Using GPAW 26.7.0 with PBEsol, maximum gap near the Fermi level and defect formation energy were computed for 16 point defects in crystals that contain germanium, and these values make up the table below.

| crystal | crystal structure | defect | max. gap near the Fermi level (eV) | defect formation energy (eV) |
|---|---|---|---|---|
| TiGeO4 | F-43m | Ti vacancy, cell of 23 atoms | 3.486 | 16.71 |
| Si5GeN8 | I-4 | Si vacancy (site 2 of 2), cell of 27 atoms | 2.568 | 10.44 |
| Si2GeN4 | Cc | Si vacancy (site 2 of 2), cell of 27 atoms | 2.373 | 10.42 |
| Ge3N4 | P31c | Ge vacancy (site 1 of 2), cell of 27 atoms | 1.062 | 9.21 |
| SiGeSnN4 | Pm | Ge vacancy (site 2 of 2), cell of 27 atoms | 0.995 | 7.99 |
| Mg2GeO4 | Imma | O vacancy (site 4 of 4), cell of 27 atoms | 2.394 | 4.25 |
| Si3Ge11 | Cm | Ge interstitial, cell of 43 atoms | 0.307 | 3.47 |
| Si3Ge3N8 | R3 | Ge-on-Si antisite, cell of 28 atoms | 2.968 | 2.30 |
| SiGe2SnO8 | C2 | Sn interstitial, cell of 25 atoms | 1.855 | 0.82 |
| Si3Ge4Sn | Pmm2 | Sn-on-Ge antisite (next to 4 Si), cell of 32 atoms | 0.248 | 0.27 |
| SiGe4Sn | C2 | Li interstitial, cell of 25 atoms | 0.215 | 0.08 |
| SiGe4 | C2/m | Si-on-Ge antisite (site 3 of 4), cell of 30 atoms | 0.342 | 0.06 |
| SiGe2 | F222 | Si-on-Ge antisite (next to 2 Ge and 2 Si), −1% biaxial strain in the (110) plane, cell of 30 atoms | 0.309 | 0.01 |
| Si5Ge | I-4m2 | Si-on-Ge antisite, cell of 30 atoms | 0.465 | 0.00 |
| Si5Ge3 | Cm | Ge-on-Si antisite (site 2 of 5), cell of 32 atoms | 0.445 | -0.05 |
| Si3Ge7 | R3m | Ge-on-Si antisite (site 2 of 3), cell of 30 atoms | 0.330 | -0.06 |

As a rule, though not without exceptions, a larger maximum gap near the Fermi level goes together with a higher defect formation energy in this table. The Si-on-Ge antisite in Si5Ge runs against this trend. Its maximum gap near the Fermi level is larger than that of the Ge interstitial in Si3Ge11 (0.465 eV against 0.307 eV), yet its defect formation energy is lower (0.00 eV against 3.47 eV). Another exception appears with the Ge-on-Si antisite in Si5Ge3 and the Sn-on-Ge antisite in Si3Ge4Sn: the Ge-on-Si antisite in Si5Ge3 has the larger maximum gap near the Fermi level (0.445 eV against 0.248 eV), yet its defect formation energy is lower than that of the Sn-on-Ge antisite in Si3Ge4Sn (-0.05 eV against 0.27 eV). Among the crystals, 13 contain silicon. Their mean defect formation energy is 2.75 eV, while that of the others is 10.06 eV. We treat the defects as neutral and take their energies for exchange of atoms with the pure elements.